## Values of mean nearest-neighbour distance, elastic constant C11 and Young's modulus in crystals that contain hydrogen

The mean nearest-neighbour distance, elastic constant C11 and Young's modulus in this table rest on calculations with r2SCAN in the unnamed plane-wave code and cover 10 crystals that contain hydrogen.

| crystal | mean nearest-neighbour distance (Å) | C11 (GPa) | Young's modulus (GPa) |
|---|---|---|---|
| ZrH2 (I4/mmm) | 2.080 | 231.33 | 73.5 |
| YH2 (fluorite) | 2.252 | 136.41 | 140.0 |
| Mg2AsH (P4/mmm) | 2.273 | 125.46 | 110.3 |
| LaH2F (P6/mmm) | 2.370 | 107.68 | 61.5 |
| CoPtH6 (R-3) | 1.647 | 98.79 | 87.0 |
| SrCdSnH2 (P3m1) | 2.039 | 92.24 | 64.3 |
| Cd2AsH (P4/mmm) | 2.378 | 82.43 | 33.7 |
| Ba8As4H2O (I4/mmm) | 2.841 | 70.19 | 51.8 |
| Li2HCl (R-3m) | 2.319 | 67.19 | 45.9 |
| Na4LiH5 (I4/mmm) | 2.240 | 58.14 | 53.6 |

The Young's modulus and the elastic constant C11 mostly rise together: a higher Young's modulus usually comes with a higher elastic constant C11. Compared with Cd2AsH, Na4LiH5 has a higher Young's modulus (53.6 GPa against 33.7 GPa) and still an elastic constant C11 that is lower (58.14 GPa against 82.43 GPa). No crystal here exceeds YH2 in Young's modulus (140.0 GPa), and none falls below Cd2AsH (33.7 GPa).